## Values of Debye temperature, bulk modulus, longitudinal speed of sound and Young's modulus for crystals that contain bismuth

Each row holds one of 14 crystals that contain bismuth. The columns give Debye temperature, bulk modulus, longitudinal speed of sound and Young's modulus. The values come from calculations with MACE-MPA-0 in MACE.

| crystal | elastic Debye temperature (K) | bulk modulus (GPa) | longitudinal speed of sound (km/s) | Young's modulus (GPa) |
|---|---|---|---|---|
| ScAl2BiO6 (P4/mmm) | 609.99 | 194 | 7.2 | 265.2 |
| Li2VBiO6 (P4/m) | 486.72 | 118 | 6.1 | 149.7 |
| In3BiO6 (R3) | 354.87 | 132 | 5.1 | 134.3 |
| Al2Ni6BiSb (Pmm2) | 315.44 | 125 | 4.8 | 118.0 |
| CdBi2O6 (P4_2/mnm) | 323.94 | 106 | 4.6 | 117.4 |
| ScGaBi2O6 (R3) | 321.15 | 91 | 4.3 | 106.7 |
| ZnBi2O6 (Pmn2_1) | 322.14 | 79 | 4.2 | 106.6 |
| YBiH2O4 (Pm) | 363.94 | 91 | 4.8 | 102.8 |
| SrBiSbO6 (P312) | 335.42 | 77 | 4.6 | 99.1 |
| Ba2PbBiO6 (C2/m) | 264.94 | 98 | 4.3 | 86.4 |
| InCu2BiO4 (P2/m) | 268.83 | 96 | 4.4 | 74.9 |
| PdPt3Bi7Sb (R3) | 165.16 | 80 | 3.1 | 69.9 |
| Li6BiSb (P4/mmm) | 305.51 | 30 | 3.9 | 59.8 |
| Li6BiAs (P4/mmm) | 319.94 | 30 | 4.0 | 59.2 |

- At 265.2 GPa, ScAl2BiO6 has the highest Young's modulus in the table. At the other end stands Li6BiAs, with 59.2 GPa.
- Crystals with a higher Young's modulus mostly have a higher longitudinal speed of sound as well. The rule has exceptions.
- The tendency fails for ScGaBi2O6 and SrBiSbO6. The Young's modulus is 106.7 GPa for ScGaBi2O6 and 99.1 GPa for SrBiSbO6. The longitudinal speed of sound is 4.3 km/s for ScGaBi2O6 and 4.6 km/s for SrBiSbO6, so that of ScGaBi2O6 is lower.
- Split the table by whether the crystals contain oxygen. The 10 that do have a mean Young's modulus of 124.3 GPa. The others have a mean of 76.7 GPa.